For this table we took 7 films that contain arsenic and ran HISS calculations in the unnamed code to get their band gap, electron affinity and ionisation energy. The structures we used had already been relaxed with HSE06, a different method from the one used here.

```
crystal          crystal structure    film  band gap (eV)  electron affinity (eV)  ionisation energy (eV)
CoAs2O6(11-20)               P-31m   4.8 Å           4.57                   4.920                    9.49
Ag3AsS4(100)                Pmn2_1  11.6 Å           2.80                   3.937                    6.74
In4AsP3(11-20)                P3m1   4.2 Å           2.86                   3.345                    6.21
ZnInAsSe(11-20)                R3m   4.2 Å           2.95                   3.221                    6.17
SrMg2As2(11-20)              P-3m1  17.6 Å           2.26                   2.567                    4.82
Sr2ZnAsP(110)               Cmc2_1   4.1 Å           1.78                   1.851                    3.63
Ba2ZnAsN(010)               P2_1/m   4.1 Å           1.47                   1.207                    2.68
```

Of all the crystals, CoAs2O6(11-20) had the largest electron affinity, 4.920 eV, and Ba2ZnAsN(010) had the smallest electron affinity, 1.207 eV. Every crystal held the same place in the order by electron affinity as in the order by ionisation energy. Among the 3 crystals that contain zinc, the average electron affinity was 2.093 eV, against 3.692 eV among all the others.